## Maximum gap near the Fermi level, maximum shift of a host atom, defect formation energy and outward shift of the neighbours of point defects in crystals that contain sulfur

Each row of the table is one of 7 point defects in crystals that contain sulfur. The columns hold maximum gap near the Fermi level, maximum shift of a host atom, defect formation energy and outward shift of the neighbours. These were obtained from calculations with PBE+D3(BJ) in the unnamed plane-wave code.

| crystal | crystal structure | defect | max. gap near the Fermi level (eV) | max. shift of a host atom (Å) | defect formation energy (eV) | mean outward shift of neighbours (Å) |
|---|---|---|---|---|---|---|
| Ga3InSe2S2 | P3m1 | Se vacancy (site 2 of 2), cell of 31 atoms | 0.413 | 0.216 | 2.9 | −0.2 |
| Mo4Se5S3 | Cm | Se vacancy (site 2 of 5), cell of 23 atoms | 0.262 | 0.093 | 2.9 | 0.0 |
| GaS | P6_3/mmc | S-on-Ga antisite, cell of 32 atoms | 1.000 | 0.766 | 1.1 | 0.2 |
| WSeS | P3m1 | S vacancy (site 4 of 4), cell of 35 atoms | 0.370 | 0.042 | 3.6 | 0.0 |
| Ga2In2Se3S | P3m1 | Se-on-S antisite, +1% biaxial strain in the (0001) plane, cell of 32 atoms | 0.252 | 0.047 | 0.1 | 0.0 |
| SnS2 | CdI2 type | Sn vacancy, +1.6% biaxial strain in the (0001) plane, cell of 26 atoms | 0.400 | 0.749 | 4.4 | 0.0 |
| Hf3Se5S | Cm | Se vacancy (site 1 of 5), cell of 26 atoms | 0.882 | 0.282 | 3.5 | 0.3 |

No clear tendency links the maximum gap near the Fermi level to the defect formation energy in these data. Consider the 3 crystals that contain gallium. Their defect formation energy averages 1.4 eV. The remaining crystals average 3.6 eV. The defect formation energy ranges from 0.1 eV for the Se-on-S antisite in Ga2In2Se3S to 4.4 eV for the Sn vacancy in SnS2.